Calculated maximum atomic spin moment and volume per atom for crystals that contain sulfur

Maximum atomic spin moment and volume per atom of 10 crystals that contain sulfur, from LDA calculations in GPAW 26.7.0. Mean atomic mass comes from the formula alone.

| crystal | structure | max. spin moment of an atom (μB) | mean atomic mass (u) | volume per atom (Å³) |
|---|---|---|---|---|
| LiCrS2 | P-3m1 | 2.627 | 30.8 | 14.71 |
| LiFeS2 | P-3m1 | 0.854 | 31.7 | 13.40 |
| MgMn2S4 | spinel | 1.947 | 37.5 | 16.55 |
| NaTiSeS | Pmm2 | 0.626 | 45.5 | 24.64 |
| Sr2TiMnS6 | Fm-3m | 2.288 | 47.0 | 19.33 |
| RuS2 | CdI2 type | 0.000 | 55.1 | 15.56 |
| VSn4SeS9 | P3m1 | 1.072 | 59.6 | 20.80 |
| NbVTeS3 | P3m1 | 0.198 | 61.3 | 18.76 |
| NbReS4 | P-6m2 | 0.000 | 67.9 | 17.19 |
| Re2TeSeS2 | P3m1 | 0.000 | 107.2 | 18.83 |

Mostly, a crystal with a larger maximum atomic spin moment has a lower mean atomic mass. Against the trend, Sr2TiMnS6 has a larger maximum atomic spin moment than LiFeS2, 2.288 μB against 0.854 μB, while its mean atomic mass of 47.0 u is higher than the 31.7 u of LiFeS2. The tendency also fails for VSn4SeS9 and NaTiSeS: with a larger maximum atomic spin moment than NaTiSeS (1.072 μB against 0.626 μB), VSn4SeS9 still has a higher mean atomic mass (59.6 u against 45.5 u).